Table: lattice parameter a and c-axis lattice thermal conductivity at 300 K for crystals of space group I-42m

What follows are 14 crystals of space group I-42m with their lattice parameter a and c-axis lattice thermal conductivity at 300 K. Every value comes from our own PET-OMAD-S calculations in UPET 0.3.1.

```json
[
  {"crystal": "Mg2AlAgSe4", "a (Å)": 5.93, "c-axis lattice thermal conductivity at 300 K (W/(m K))": 2.5},
  {"crystal": "Ga3AlN4", "a (Å)": 4.47, "c-axis lattice thermal conductivity at 300 K (W/(m K))": 99.5},
  {"crystal": "Cu3SbSe4", "a (Å)": 5.63, "c-axis lattice thermal conductivity at 300 K (W/(m K))": 3.4},
  {"crystal": "Zn2AlAgSe4", "a (Å)": 5.76, "c-axis lattice thermal conductivity at 300 K (W/(m K))": 3.6},
  {"crystal": "Ga3AlAs4", "a (Å)": 5.67, "c-axis lattice thermal conductivity at 300 K (W/(m K))": 24.1},
  {"crystal": "Cu3SbS4", "a (Å)": 5.34, "c-axis lattice thermal conductivity at 300 K (W/(m K))": 5.6},
  {"crystal": "CdAg2GeSe4", "a (Å)": 5.86, "c-axis lattice thermal conductivity at 300 K (W/(m K))": 0.6},
  {"crystal": "AlGa3P4", "a (Å)": 5.45, "c-axis lattice thermal conductivity at 300 K (W/(m K))": 47.3},
  {"crystal": "Al4As3N", "a (Å)": 5.35, "c-axis lattice thermal conductivity at 300 K (W/(m K))": 25.2},
  {"crystal": "CdAg2SiSe4", "a (Å)": 5.81, "c-axis lattice thermal conductivity at 300 K (W/(m K))": 0.6},
  {"crystal": "B4Sb3As", "a (Å)": 5.11, "c-axis lattice thermal conductivity at 300 K (W/(m K))": 99.6},
  {"crystal": "CdAg2SnSe4", "a (Å)": 5.97, "c-axis lattice thermal conductivity at 300 K (W/(m K))": 0.9},
  {"crystal": "Al4SbAs3", "a (Å)": 5.80, "c-axis lattice thermal conductivity at 300 K (W/(m K))": 34.1},
  {"crystal": "Ga4SbAsP2", "a (Å)": 5.65, "c-axis lattice thermal conductivity at 300 K (W/(m K))": 20.1}
]
```

The mean c-axis lattice thermal conductivity at 300 K is 1.9 W/(m K) among the 6 crystals that contain selenium and 44.4 W/(m K) among the rest. If you sort by c-axis lattice thermal conductivity at 300 K, you will see the lattice parameter a fall as the c-axis lattice thermal conductivity at 300 K rises for most of the crystals, though not for every one. For Al4SbAs3 and Cu3SbSe4 the rule breaks down. The c-axis lattice thermal conductivity at 300 K is 34.1 W/(m K) for Al4SbAs3 and 3.4 W/(m K) for Cu3SbSe4, while the lattice parameter a is 5.80 Å for Al4SbAs3 and 5.63 Å for Cu3SbSe4, so the lattice parameter a of Al4SbAs3 is larger.